Computed effective hole mass and minimum direct gap for crystals that contain gallium

Listed below are 8 crystals that contain gallium together with their effective hole mass and minimum direct gap. These values were obtained from calculations with revTPSS performed in VASP 6.6.1. The calculations used structures that had previously been relaxed with r2SCAN. The mean atomic mass given in the table was not a result of the calculations but followed directly from the chemical formula.

\begin{tabular}{lrrrr}
\hline
crystal & structure & hole mass (mₑ) & minimum direct gap (eV) & mean atomic mass (u) \\
\hline
SrGaBO4 & Pnma & 1.905 & 3.9 & 33.16 \\
ScGa2InO6 & P-3m1 & 2.288 & 2.4 & 39.52 \\
Al2Ga3InP6 & Cm & 0.332 & 1.5 & 46.98 \\
Sc2Ga2InN5 & R3m & 0.480 & 1.4 & 41.42 \\
Zn2AlGa3O8 & R-3m & 1.843 & 3.0 & 35.35 \\
GaSnBO4 & Pnma & 1.778 & 3.2 & 37.61 \\
Al2Ga3InAs6 & Cm & 0.162 & 0.7 & 68.96 \\
GaPbBO4 & Pnma & 3.003 & 3.4 & 50.25 \\
\hline
\end{tabular}

Among these crystals, Al2Ga3InAs6 had the smallest effective hole mass (0.162 mₑ) and GaPbBO4 the largest (3.003 mₑ). The minimum direct gap and the effective hole mass tended to rise together: where the minimum direct gap was larger, the effective hole mass was usually larger as well. This did not hold for GaSnBO4 and ScGa2InO6. The minimum direct gap of GaSnBO4, 3.2 eV, exceeded that of ScGa2InO6, 2.4 eV, but the effective hole mass of GaSnBO4 was smaller, at 1.778 mₑ against 2.288 mₑ.